We calculated the minimum direct gaps of 6 crystals with the wurtzite structure with PBE0 in Quantum ESPRESSO. The results are collected in the table below. The crystal structures were relaxed beforehand with a different method, PBEsol. The mean atomic mass follows from the chemical formula alone, so it is not a calculated result.

```
crystal	minimum direct gap (eV)	mean atomic mass (u)
LiBr	6.9	43.42
BeS	7.1	20.54
SiC	5.8	20.05
LiF	10.7	12.97
BeO	10.3	12.51
BN	10.7	12.41
```

The table shows a tendency for the minimum direct gap to decrease as the mean atomic mass increases. Some crystals do not fit this tendency. LiBr and SiC do not follow this tendency. LiBr has the higher mean atomic mass (43.42 u against 20.05 u), but its minimum direct gap is larger (6.9 eV against 5.8 eV).